Below you find the maximum atomic spin moment and formation energy of 17 crystals that contain calcium. None of these values were measured. They were calculated with PBE+U in VASP 6.6.1. Note the mean atomic mass in the table. It depends only on the formula and is not a calculation result.

```json
[
  {"crystal": "K3Ca2VO6", "structure": "Fddd", "max. spin moment of an atom (μB)": 0.0, "mean atomic mass (u)": 29, "formation energy (eV/atom)": -2.435},
  {"crystal": "Ca2V3Ag2O10", "structure": "I4/mmm", "max. spin moment of an atom (μB)": 0.5, "mean atomic mass (u)": 36, "formation energy (eV/atom)": -2.243},
  {"crystal": "Ca2LiV3O9", "structure": "C2", "max. spin moment of an atom (μB)": 1.0, "mean atomic mass (u)": 26, "formation energy (eV/atom)": -2.707},
  {"crystal": "Ca2VRuO6", "structure": "P2_1/c", "max. spin moment of an atom (μB)": 1.4, "mean atomic mass (u)": 33, "formation energy (eV/atom)": -2.596},
  {"crystal": "SrCaNi4O8", "structure": "Pmmn", "max. spin moment of an atom (μB)": 1.5, "mean atomic mass (u)": 35, "formation energy (eV/atom)": -1.652},
  {"crystal": "Ca2NiSn2O7", "structure": "P-42_1m", "max. spin moment of an atom (μB)": 1.8, "mean atomic mass (u)": 41, "formation energy (eV/atom)": -2.172},
  {"crystal": "CaV2SiO6", "structure": "C2", "max. spin moment of an atom (μB)": 1.9, "mean atomic mass (u)": 27, "formation energy (eV/atom)": -2.946},
  {"crystal": "Ca2Ta2V2O9", "structure": "P-3c1", "max. spin moment of an atom (μB)": 2.7, "mean atomic mass (u)": 46, "formation energy (eV/atom)": -3.074},
  {"crystal": "CaCr4Ni3O12", "structure": "Im-3", "max. spin moment of an atom (μB)": 2.7, "mean atomic mass (u)": 31, "formation energy (eV/atom)": -1.888},
  {"crystal": "BaCaCr4O8", "structure": "Cmc2_1", "max. spin moment of an atom (μB)": 2.9, "mean atomic mass (u)": 37, "formation energy (eV/atom)": -2.453},
  {"crystal": "SrCaCr4O8", "structure": "Immm", "max. spin moment of an atom (μB)": 3.0, "mean atomic mass (u)": 33, "formation energy (eV/atom)": -2.470},
  {"crystal": "CaFe3Ru4O12", "structure": "Im-3", "max. spin moment of an atom (μB)": 3.6, "mean atomic mass (u)": 40, "formation energy (eV/atom)": -1.619},
  {"crystal": "Sr2Ca2Mn2O7", "structure": "P2_1/c", "max. spin moment of an atom (μB)": 3.8, "mean atomic mass (u)": 37, "formation energy (eV/atom)": -2.778},
  {"crystal": "Ca4Fe6O13", "structure": "Fmm2", "max. spin moment of an atom (μB)": 4.2, "mean atomic mass (u)": 31, "formation energy (eV/atom)": -2.234},
  {"crystal": "Ca2Mn3O5", "structure": "Cmmm", "max. spin moment of an atom (μB)": 4.5, "mean atomic mass (u)": 32, "formation energy (eV/atom)": -2.268},
  {"crystal": "CaMnCO4", "structure": "Ccc2", "max. spin moment of an atom (μB)": 4.5, "mean atomic mass (u)": 24, "formation energy (eV/atom)": -2.370},
  {"crystal": "Ca3MnSi2O8", "structure": "C2/c", "max. spin moment of an atom (μB)": 4.6, "mean atomic mass (u)": 26, "formation energy (eV/atom)": -3.229}
]
```

Which crystal has the largest maximum atomic spin moment? The answer is Ca3MnSi2O8, with 4.6 μB. The smallest maximum atomic spin moment is found for K3Ca2VO6, with 0.0 μB. Next, compare the maximum atomic spin moment with the mean atomic mass. In this table, the two show no clear relation. Take the 4 crystals that contain manganese. Their maximum atomic spin moment averages 4.3 μB. The other crystals average 2.1 μB.